Listed below are the density, transverse speed of sound, Young's modulus and volume per atom of 10 crystals that contain hafnium, as calculated with rev-vdW-DF2 in CP2K.

| crystal | structure | density (g/cm³) | transverse speed of sound (km/s) | Young's modulus (GPa) | volume per atom (Å³) |
|---|---|---|---|---|---|
| HfNbC2 | P4/mmm | 10.389 | 4.448 | 494 | 11.8 |
| HfTiN2 | P4/mmm | 9.935 | 4.217 | 436 | 10.6 |
| HfNbCN | P4/mmm | 10.733 | 4.128 | 459 | 11.5 |
| HfTaC2 | P4/mmm | 13.762 | 4.002 | 530 | 11.6 |
| SrHfO3 | cubic perovskite | 7.517 | 3.765 | 264 | 13.9 |
| SrHfN2 | R-3m | 8.549 | 3.745 | 288 | 14.3 |
| HfRu | CsCl type | 13.764 | 2.720 | 262 | 16.9 |
| HfOs | CsCl type | 18.122 | 2.635 | 317 | 16.9 |
| HfTaGe2 | P4/mmm | 11.004 | 2.345 | 158 | 19.0 |
| HfSnTe2S2 | Imma | 6.069 | 1.692 | 44 | 28.1 |

A broad positive relation between Young's modulus and transverse speed of sound is seen: the crystals with a higher Young's modulus mostly show a higher transverse speed of sound. An exception to this tendency is provided by HfTaC2 and HfTiN2: HfTaC2 has the higher Young's modulus of the two (530 GPa against 436 GPa), yet its transverse speed of sound (4.002 km/s) is lower than that of HfTiN2 (4.217 km/s). HfOs and SrHfO3 likewise run counter to the trend, since for HfOs a higher Young's modulus (317 GPa versus 264 GPa) is accompanied by a lower transverse speed of sound (2.635 km/s versus 3.765 km/s). A mean Young's modulus of 494 GPa is obtained for the 3 crystals that contain carbon, and one of 253 GPa for the rest.